For 11 crystals with the cubic perovskite structure, the lattice parameter a, elastic constant C11 and shear modulus were calculated with SevenNet-l3i5, using SevenNet 0.13.0, and the results are collected in the following table.

```
crystal,a (Å),C11 (GPa),shear modulus (GPa)
LaFeSe3,4.796,120,19.81
RbPbBr3,5.985,43,7.17
LiPbBr3,5.938,43,6.40
CaTaO3,4.024,394,52.47
BaSiO3,3.838,246,102.99
InCoO3,3.710,333,59.01
CsHgF3,4.667,75,15.55
KPbBr3,5.968,44,7.03
LiMgF3,3.909,138,38.58
GeSnO3,4.034,295,65.26
NaMgF3,3.953,135,41.29
```

As the shear modulus increases, the elastic constant C11 mostly increases too. An exception is BaSiO3. Its shear modulus of 102.99 GPa exceeds the 52.47 GPa of CaTaO3, but its elastic constant C11, 246 GPa, is lower than that of CaTaO3, 394 GPa. For the 4 crystals that contain oxygen, the elastic constant C11 averages 317 GPa, against 85 GPa for the other crystals.